Table of mean nearest-neighbour distance, density, net spin moment per atom and formation energy: crystals of three elements

This table holds calculated mean nearest-neighbour distance, density, net spin moment per atom and formation energy for 15 crystals of three elements. The calculations were done in the unnamed plane-wave code at the PBE level. Volumes from PBE are usually a little larger than measured ones, which makes the densities slightly too low.

| crystal | structure | mean nearest-neighbour distance (Å) | density (g/cm³) | net moment per atom (μB) | formation energy (eV/atom) |
|---|---|---|---|---|---|
| Ti3VO8 | P2/m | 1.9436 | 4.244 | 0.083 | -2.8295 |
| Co2RuO4 | Imma | 1.9528 | 6.581 | 0.381 | -0.8587 |
| YMnO3 | R-3c | 2.0403 | 5.601 | 0.800 | -2.5790 |
| ZrCr2N3 | Immm | 2.0891 | 6.501 | 0.875 | -0.8282 |
| Ti2GeO4 | spinel | 2.0861 | 4.516 | 0.233 | -2.2035 |
| Ni8CN | Fm-3m | 2.0192 | 7.906 | 0.272 | 0.1444 |
| Fe7NiN2 | P4/mmm | 2.0434 | 7.354 | 1.787 | -0.0427 |
| Cr3TeO8 | Pm | 1.9169 | 4.889 | 0.500 | -1.5316 |
| SrRuO3 | Imma | 2.1001 | 6.336 | 0.381 | -1.7826 |
| Na6MnCl8 | Fm-3m | 2.7098 | 2.174 | 0.333 | -1.7125 |
| FeCoPd2 | F-43m | 2.6190 | 9.835 | 1.353 | 0.0985 |
| MnNi2Sb | Heusler | 2.6263 | 8.755 | 1.009 | -0.1047 |
| Al2CoIr | P4/mmm | 2.5224 | 9.963 | 0.070 | -0.7633 |
| Co3Ni2Pd2 | I4mm | 2.5151 | 9.806 | 1.004 | 0.0382 |
| V2Mn2O7 | C2/m | 1.8027 | 3.874 | 0.909 | -2.0889 |

Crystals with a higher formation energy mostly have a higher density as well. Compare Ni8CN with Al2CoIr. The formation energy of Ni8CN is higher (0.1444 eV/atom against -0.7633 eV/atom), while its density is lower (7.906 g/cm³ against 9.963 g/cm³), contrary to the tendency. No crystal in the table exceeds the formation energy of Ni8CN, which is 0.1444 eV/atom, and none falls below that of Ti3VO8, which is -2.8295 eV/atom.